Computed values: mean nearest-neighbour distance, Young's modulus and bulk modulus of crystals that contain sulfur

The table covers 8 crystals that contain sulfur. Its columns give the mean nearest-neighbour distance, Young's modulus and bulk modulus, computed with PET-OMat-S in UPET.

```json
[
  {"crystal": "GaAuTeS", "structure": "Pm", "mean nearest-neighbour distance (Å)": 2.4892, "Young's modulus (GPa)": 19.94, "bulk modulus (GPa)": 15.82},
  {"crystal": "Hg4Te2SeS", "structure": "P3m1", "mean nearest-neighbour distance (Å)": 2.7279, "Young's modulus (GPa)": 35.42, "bulk modulus (GPa)": 37.60},
  {"crystal": "Y3Au3Se4S2", "structure": "R3", "mean nearest-neighbour distance (Å)": 2.6388, "Young's modulus (GPa)": 34.52, "bulk modulus (GPa)": 38.15},
  {"crystal": "Na3CaYS4", "structure": "P-43m", "mean nearest-neighbour distance (Å)": 2.7072, "Young's modulus (GPa)": 37.93, "bulk modulus (GPa)": 38.28},
  {"crystal": "Cd6Te3Se2S", "structure": "P31m", "mean nearest-neighbour distance (Å)": 2.6872, "Young's modulus (GPa)": 36.66, "bulk modulus (GPa)": 39.71},
  {"crystal": "Ag4TeSe3S2", "structure": "Cm", "mean nearest-neighbour distance (Å)": 2.6611, "Young's modulus (GPa)": 45.74, "bulk modulus (GPa)": 54.43},
  {"crystal": "FeNi2Bi3S8", "structure": "R-3m", "mean nearest-neighbour distance (Å)": 2.3676, "Young's modulus (GPa)": 70.84, "bulk modulus (GPa)": 57.07},
  {"crystal": "ZnReS4", "structure": "P2/m", "mean nearest-neighbour distance (Å)": 2.3224, "Young's modulus (GPa)": 112.86, "bulk modulus (GPa)": 97.20}
]
```

ZnReS4 has the highest Young's modulus in the table, at 112.86 GPa. GaAuTeS has the lowest Young's modulus, at 19.94 GPa. Here bulk modulus and Young's modulus mostly rise together. A higher bulk modulus usually comes with a higher Young's modulus.

Y3Au3Se4S2 is an exception. Its bulk modulus is higher than that of Hg4Te2SeS (38.15 GPa against 37.60 GPa). Yet its Young's modulus is lower: 34.52 GPa against 35.42 GPa. Take the averages. The 4 crystals that contain tellurium come to 34.44 GPa in Young's modulus, and the rest to 64.04 GPa.

Whether each crystal can be made is not shown by these calculations. Some exist only on paper.